# Calculated median optical transition energy, refractive index at 193 nm and extinction coefficient at 589 nm of crystals that contain sulfur

The following table collects calculated values of the median optical transition energy, refractive index at 193 nm and extinction coefficient at 589 nm for 7 crystals that contain sulfur. Each value was obtained with r2SCAN (shifted to the B3LYP gap), as implemented in VASP 6.6.1.

| crystal | median optical transition energy (eV) | refractive index at 193 nm | extinction coefficient at 589 nm |
|---|---|---|---|
| CuBSeS (I2_12_12_1) | 7.051 | 2.38 | 0.00 |
| CuBSeS (P-4) | 7.090 | 2.43 | 0.00 |
| In4Cu4SeS7 (Imm2) | 6.221 | 2.51 | 0.31 |
| In4Cu4Se5S3 (Imm2) | 5.577 | 2.51 | 0.34 |
| CuInS2 (P-4m2) | 6.374 | 2.54 | 0.34 |
| In4Cu4Se7S (Imm2) | 5.368 | 2.56 | 0.41 |
| CuBS2 (I-42d) | 7.673 | 2.74 | 0.00 |

The median optical transition energy ranges from 5.368 eV for In4Cu4Se7S to 7.673 eV for CuBS2. Where the extinction coefficient at 589 nm is higher, the median optical transition energy is mostly lower. CuInS2 and In4Cu4SeS7 run against this tendency. CuInS2 has the higher extinction coefficient at 589 nm (0.34 against 0.31), yet its median optical transition energy is higher (6.374 eV against 6.221 eV).